Calculations with PET-OMat-S in UPET were carried out for 9 crystals of the Cu3Au type. The table lists the resulting lattice parameter a and Debye temperature.

| crystal | a (Å) | elastic Debye temperature (K) |
|---|---|---|
| NbCo3 | 3.6445 | 495 |
| Ni3Sn | 3.7231 | 398 |
| Fe3Sb | 3.7934 | 336 |
| Rh3Ge | 3.8420 | 364 |
| NiMo3 | 3.8670 | 298 |
| NbRh3 | 3.8985 | 468 |
| NbIr3 | 3.9290 | 430 |
| CoAu3 | 4.0446 | 149 |
| YAl3 | 4.2643 | 477 |

The Debye temperature did not follow the lattice parameter a in any evident way.